### Summary of calculated band gap and lattice parameter a in crystals of space group R3

For 10 crystals of space group R3, the table gives the band gap and lattice parameter a. These are calculated values, obtained with rVV10 in VASP. Note that the mean atomic mass comes from the formula alone, not from the calculations.

| crystal | band gap (eV) | a (Å) | mean atomic mass (u) |
|---|---|---|---|
| Sc2AlN3 | 2.033 | 6.1229 | 26 |
| AlGa2N3 | 2.202 | 5.5457 | 35 |
| Sc2GaInO6 | 2.847 | 5.3637 | 37 |
| Cr2SiGeS6 | 0.628 | 6.0476 | 40 |
| Cr2SiGeSe6 | 0.700 | 6.3933 | 68 |
| Zn2SiGeSe6 | 0.000 | 6.5182 | 71 |
| Zr3Se5S | 0.331 | 6.5906 | 78 |
| Cr2SiGeTe6 | 0.345 | 6.9506 | 97 |
| Sn3TeSe5 | 0.000 | 6.9458 | 98 |
| TiFeI6 | 0.160 | 6.9915 | 108 |

As a rule, the mean atomic mass is higher where the lattice parameter a is larger, with some exceptions. Compare Sc2AlN3 and Sc2GaInO6. The lattice parameter a is larger for Sc2AlN3 (6.1229 Å against 5.3637 Å), but the mean atomic mass of Sc2AlN3 is lower (26 u against 37 u), contrary to the trend. Along Cr2SiGeS6 6.0476 Å, Cr2SiGeSe6 6.3933 Å, Cr2SiGeTe6 6.9506 Å, where one element moves down its group and the rest stays the same, the lattice parameter a goes up at every step. In this table, TiFeI6 has the largest lattice parameter a, at 6.9915 Å, and Sc2GaInO6 the smallest, at 5.3637 Å.